This table lists the effective electron mass and band gap of 8 crystals of space group Pm, as calculated with PBEsol in VASP.

| crystal | electron mass (mₑ) | band gap (eV) |
|---|---|---|
| AlIn3N4 | 0.068 | 0.36 |
| Mg2GeSn5O8 | 0.356 | 0.58 |
| Y2GaAsN4 | 2.586 | 0.64 |
| Al2GaInSe5S | 0.260 | 0.70 |
| Sc3AlGa4As8 | 0.080 | 0.73 |
| MgGa2SnN4 | 0.127 | 0.88 |
| Zn2AlGa2InO8 | 0.220 | 1.46 |
| CsRb3Ba4I12 | 0.975 | 3.57 |

Effective electron mass ranges from 0.068 mₑ for AlIn3N4 to 2.586 mₑ for Y2GaAsN4. Band gap shows no clear dependence on effective electron mass here. The 4 crystals that contain aluminium have a mean effective electron mass of 0.157 mₑ, the others one of 1.011 mₑ.